# A survey of mean nearest-neighbour distance, band gap and density in crystals that contain potassium

All entries in the table below, the mean nearest-neighbour distance, band gap and density of 13 crystals that contain potassium, are results of calculations with optB88-vdW performed in SIESTA.

| crystal | structure | mean nearest-neighbour distance (Å) | band gap (eV) | density (g/cm³) |
|---|---|---|---|---|
| KH | rock salt | 2.810 | 3.484 | 1.5 |
| K2MgCl4 | I4/mmm | 2.644 | 4.967 | 2.2 |
| RbKS3 | Cmc2_1 | 2.590 | 1.211 | 2.6 |
| Rb2KNaS6 | Cm | 2.557 | 1.175 | 2.6 |
| KInP2S7 | C2 | 2.237 | 1.821 | 2.7 |
| KLaHf2O6 | Pmm2 | 2.206 | 3.459 | 7.5 |
| KScZr2O6 | P4/mmm | 2.197 | 1.660 | 4.4 |
| K2MgF4 | I4/mmm | 2.177 | 6.621 | 2.8 |
| K2TaNbO6 | P4/mmm | 2.171 | 1.455 | 5.8 |
| K2PtF6 | P-3m1 | 2.148 | 2.368 | 5.0 |
| K2IrF6 | P-3m1 | 2.140 | 0.000 | 5.0 |
| KNbO3 | P4mm | 2.117 | 1.434 | 4.5 |
| K3NaS2O8 | P-3m1 | 1.821 | 5.415 | 2.7 |

On the whole, the mean nearest-neighbour distance is smaller in crystals whose density is higher, although not in every case. One exception is KLaHf2O6: its density of 7.5 g/cm³ is higher than that of K3NaS2O8 (2.7 g/cm³), but its mean nearest-neighbour distance, 2.206 Å, is larger than the 1.821 Å of K3NaS2O8. In this set, no crystal exceeds KH in mean nearest-neighbour distance (2.810 Å), and none falls below K3NaS2O8 (1.821 Å).